# Mercury vacancies in crystals that contain tellurium: maximum gap near the Fermi level and defect formation energy

We calculate the maximum gap near the Fermi level and defect formation energy of 6 mercury vacancies in crystals that contain tellurium with PBEsol, using Quantum ESPRESSO, and collect the values in the table below.

| crystal | crystal structure | defect | max. gap near the Fermi level (eV) | defect formation energy (eV) |
|---|---|---|---|---|
| Mg2CdHgTe4 | Cm | Hg vacancy, cell of 31 atoms | 1.075 | 2.221 |
| MgCdHgTe3 | Imm2 | Hg vacancy, cell of 29 atoms | 0.759 | 2.050 |
| Cd2HgTe3 | I-4m2 | Hg vacancy, cell of 29 atoms | 0.350 | 1.790 |
| CdHg5Te6 | P1 | Hg vacancy (site 1 of 3), cell of 23 atoms | 0.349 | 1.381 |
| MgZnHg3Te5 | Imm2 | Hg vacancy (site 1 of 3), cell of 29 atoms | 0.233 | 1.873 |
| HgZnTe2 | P3m1 | Hg vacancy, cell of 35 atoms | 0.202 | 1.110 |

The Hg vacancy in Mg2CdHgTe4 has the highest defect formation energy in the table, 2.221 eV, and the Hg vacancy in HgZnTe2 has the lowest, 1.110 eV. On the whole, the maximum gap near the Fermi level rises with the defect formation energy, with some exceptions. The Hg vacancy in MgZnHg3Te5 and the Hg vacancy in Cd2HgTe3 go against this tendency: the Hg vacancy in MgZnHg3Te5 has the higher defect formation energy (1.873 eV against 1.790 eV), yet its maximum gap near the Fermi level is smaller (0.233 eV against 0.350 eV). Each defect is neutral, and its energy counts the atoms it adds or removes against the pure elements.